What you see in the table are the longitudinal speed of sound and elastic constant C13 of 7 crystals of two elements, calculated with MACE-MPA-0 using MACE 0.3.16.

\begin{tabular}{lrrr}
\hline
crystal & structure & longitudinal speed of sound (km/s) & C13 (GPa) \\
\hline
NbTe4 & P4/mcc & 3.38 & 18.66 \\
Co2Ag3 & R-3m & 4.24 & 61.91 \\
InP & wurtzite & 4.76 & 37.12 \\
TaPd3 & I4/mmm & 5.17 & 175.59 \\
SnC & wurtzite & 5.26 & 65.09 \\
TiMo2 & CdI2 type & 6.07 & 173.80 \\
TaB2 & P6/mmm & 6.64 & 154.47 \\
\hline
\end{tabular}

Of all the crystals here, TaB2 has the highest longitudinal speed of sound, at 6.64 km/s, and NbTe4 has the lowest, at 3.38 km/s. As a rough pattern, crystals with a higher longitudinal speed of sound also tend to have a higher elastic constant C13, though not every pair follows it. TaB2 and TaPd3 go against the trend. TaB2 has the higher longitudinal speed of sound of the two (6.64 km/s versus 5.17 km/s), but its elastic constant C13 of 154.47 GPa is lower than the 175.59 GPa we get for TaPd3. TaPd3 (5.17 km/s) and SnC (5.26 km/s) are close in longitudinal speed of sound. In elastic constant C13 they are clearly apart, at 175.59 GPa and 65.09 GPa.